### Table of density of states near the Fermi level and distance to the site's neighbours: point defects in crystals that contain carbon

For this table we calculated the density of states near the Fermi level and distance to the site's neighbours of 10 point defects in crystals that contain carbon, using r2SCAN+D3(BJ)-ATM as implemented in the unnamed code.

```
crystal,crystal structure,defect,DOS within 0.4 eV of the Fermi level (states/eV per atom),mean distance to neighbours (Å)
Zr5Ga2C3,R-3m,"Al-doped, cell of 30 atoms",0.30,3.1643
Ga2Mo2C,P6_3/mmc,"Al-doped, cell of 40 atoms",0.39,2.8768
Nb4P3C,P3m1,16.7% S,0.46,2.6057
Ti3Ta3Al2C4,P3m1,8.33% Ag,0.33,2.4936
HfTa3C4,Pm-3m,"P-doped, cell of 32 atoms",0.30,2.4162
TiTaCN,R3m,"Bi-doped, cell of 28 atoms",0.30,2.3486
NbC,rock salt,"N-doped, cell of 54 atoms",0.35,2.2892
Ti2CN,C2/m,12.5% O,0.32,2.2014
V2AlC,P6_3/mmc,"P-doped, cell of 32 atoms",0.58,2.1661
Si3Ge2C,Cm,"B-doped, cell of 36 atoms",0.06,1.6846
```

We see no clear connection between density of states near the Fermi level and distance to the site's neighbours across these crystals. If you sort by distance to the site's neighbours, Al-doped Zr5Ga2C3 comes out on top with 3.1643 Å, while B-doped Si3Ge2C sits at the bottom with 1.6846 Å.